8 films that contain oxygen, band gap, ionisation energy and electron affinity. All values calculated with SCAN+rVV10 in VASP. Geometry relaxation was done separately, with HSE06.

| crystal | crystal structure | film | band gap (eV) | ionisation energy (eV) | electron affinity (eV) |
|---|---|---|---|---|---|
| GeO2(101) | P4_12_12 | 8.2 Å | 3.91 | 8.941 | 5.029 |
| TaGaO4(001) | P2/c | 7.4 Å | 3.38 | 7.116 | 3.735 |
| Bi2SeO6(110) | Ccce | 10.7 Å | 3.10 | 6.947 | 3.848 |
| CaSnO3(11-20) | R-3 | 11.0 Å | 2.85 | 6.558 | 3.711 |
| ZnGeO3(001) | Pnma | 10.0 Å | 1.89 | 7.345 | 5.457 |
| Sr2ScBiO6(11-20) | R-3 | 11.6 Å | 1.78 | 6.227 | 4.451 |
| LaBiO4(001) | C2/c | 10.3 Å | 1.22 | 5.990 | 4.773 |
| Ca2PtO4(100) | Pbam | 8.6 Å | 0.49 | 4.368 | 3.878 |

Ionisation energy and band gap tend to rise together: where ionisation energy is higher, band gap is mostly larger. ZnGeO3(001) and Bi2SeO6(110) depart from this. The ionisation energy of ZnGeO3(001) is higher (7.345 eV against 6.947 eV), but its band gap is smaller (1.89 eV against 3.10 eV). The largest band gap belongs to GeO2(101), at 3.91 eV. The smallest belongs to Ca2PtO4(100), at 0.49 eV.